**Films with (100) faces: density of states near the Fermi level, work function and surface energy**

Below, density of states near the Fermi level, work function and surface energy for 14 films with (100) faces. All of it was calculated in GPAW 26.7.0 at the PBEsol level.

| crystal | crystal structure | film | DOS within 0.2 eV of the Fermi level (states/eV per atom) | work function (eV) | surface energy (J/m²) |
|---|---|---|---|---|---|
| Fe2Ni3(100) | C2/m | 7.2 Å | 1.0 | 4.4 | 2.758 |
| Rh5Ru(100) | C2/m | 11.3 Å | 1.3 | 5.1 | 2.657 |
| CoNiB2(100) | C2/m | 10.8 Å | 0.6 | 5.2 | 2.484 |
| NbNi3(100) | Pmmn | 4.2 Å | 0.9 | 4.9 | 2.469 |
| TiAl3(100) | I4/mmm | 3.8 Å | 1.1 | 4.3 | 1.932 |
| TiVSi2Ge2(100) | C2 | 6.2 Å | 0.7 | 4.3 | 1.849 |
| TiIrSi2(100) | Pmn2_1 | 3.9 Å | 0.9 | 4.7 | 1.704 |
| CoPdGe2(100) | Pmn2_1 | 8.5 Å | 0.6 | 4.6 | 1.686 |
| TiPtGe2(100) | Pmn2_1 | 5.5 Å | 0.6 | 4.5 | 1.603 |
| MgSc2Ga2(100) | P4/mbm | 14.5 Å | 0.8 | 3.6 | 1.567 |
| MoSiO4(100) | Cmmm | 9.5 Å | 0.2 | 5.9 | 1.550 |
| TiGeSb(100) | P4/nmm | 9.2 Å | 0.7 | 4.3 | 1.482 |
| Al4Ag(100) | C2/m | 8.2 Å | 0.3 | 4.2 | 1.014 |
| ZrWTe8(100) | P422 | 19.4 Å | 0.5 | 4.9 | 0.228 |

- The surface energy spans from ZrWTe8(100), at 0.228 J/m², to Fe2Ni3(100), at 2.758 J/m².
- As the density of states near the Fermi level goes up, the surface energy mostly goes up with it.
- TiIrSi2(100) breaks this: its density of states near the Fermi level is higher than that of CoNiB2(100), 0.9 states/eV per atom against 0.6 states/eV per atom, yet its surface energy is lower, 1.704 J/m² against 2.484 J/m².